### Computed Debye temperature, Young's modulus, mean nearest-neighbour distance and effective hole mass for crystals that contain calcium

Using Quantum ESPRESSO at the LDA level, I obtained the Debye temperature, Young's modulus, mean nearest-neighbour distance and effective hole mass for 9 crystals that contain calcium, as tabulated below.

```
crystal,elastic Debye temperature (K),Young's modulus (GPa),mean nearest-neighbour distance (Å),hole mass (mₑ)
Ca2SiGeO6 (Fm-3m),871,372.3,1.93,0.870
Ca4SeO3 (Pm-3m),539,153.4,2.54,0.508
CaS (rock salt),479,111.5,2.78,0.448
Ca4Se3O (Pm-3m),389,104.6,2.80,0.472
Ca2SeS (P4/mmm),401,101.3,2.84,0.393
CaSe (rock salt),347,93.1,2.90,0.355
SrCaBrN (P2/m),347,92.0,2.62,1.865
Ca2PCl (R-3m),374,68.0,2.81,0.651
Ca2PBr (R-3m),328,66.5,2.85,0.630
```

I observe a tendency for the Debye temperature to increase along with the Young's modulus, with some exceptions. An exception: CaSe has a higher Young's modulus than Ca2PCl (93.1 GPa against 68.0 GPa), yet its Debye temperature of 347 K is lower than the 374 K of Ca2PCl. Ca2SiGeO6 shows the highest Debye temperature in the table, 871 K, while Ca2PBr shows the lowest, 328 K. I find a mean Debye temperature of 600 K for the 3 crystals that contain oxygen, and of 379 K for all others.